Ionisation energy and band gap of films with (010) faces

The following table holds calculated values. It gives the ionisation energy and band gap for 12 films with (010) faces. The calculations used r2SCAN+rVV10 in VASP 6.6.1. The geometries come from an earlier relaxation with PBEsol, a separate method.

| crystal | crystal structure | film | ionisation energy (eV) | band gap (eV) |
|---|---|---|---|---|
| CoAs2(010) | P2_1/c | 5.8 Å | 5.1 | 0.35 |
| In4N3Cl3(010) | Cm | 7.6 Å | 5.7 | 0.45 |
| Ge4SnTe5(010) | Cm | 4.2 Å | 4.4 | 0.47 |
| Al3InBi3As(010) | Cm | 11.1 Å | 4.6 | 0.53 |
| AlGaInP3(010) | Imm2 | 5.9 Å | 5.5 | 0.59 |
| In2IBr(010) | Amm2 | 9.3 Å | 5.1 | 1.55 |
| CsI3(010) | Pnma | 10.2 Å | 5.8 | 2.04 |
| MgCd2Te3(010) | Imm2 | 6.9 Å | 5.8 | 2.14 |
| Na2LiN3O6(010) | Imm2 | 5.1 Å | 5.3 | 2.77 |
| LiHC2O2(010) | P-1 | 4.7 Å | 6.5 | 3.19 |
| ZrHfO4(010) | P2_1/m | 7.1 Å | 6.1 | 4.01 |
| ScTaO4(010) | P2/c | 11.4 Å | 7.3 | 4.47 |

Where the ionisation energy is higher, the band gap is usually larger too. In4N3Cl3(010) and In2IBr(010) form an exception. In4N3Cl3(010) has the higher ionisation energy of the two, with 5.7 eV against 5.1 eV. Its band gap, however, is smaller, with 0.45 eV against 1.55 eV.

The highest ionisation energy belongs to ScTaO4(010). The lowest ionisation energy belongs to Ge4SnTe5(010). Of the crystals in the table, 4 contain oxygen. For these, the ionisation energy averages 6.3 eV. For the rest, it averages 5.2 eV. In4N3Cl3(010) and MgCd2Te3(010) have nearly the same ionisation energy, 5.7 eV and 5.8 eV. Their band gap differs clearly, with 0.45 eV against 2.14 eV.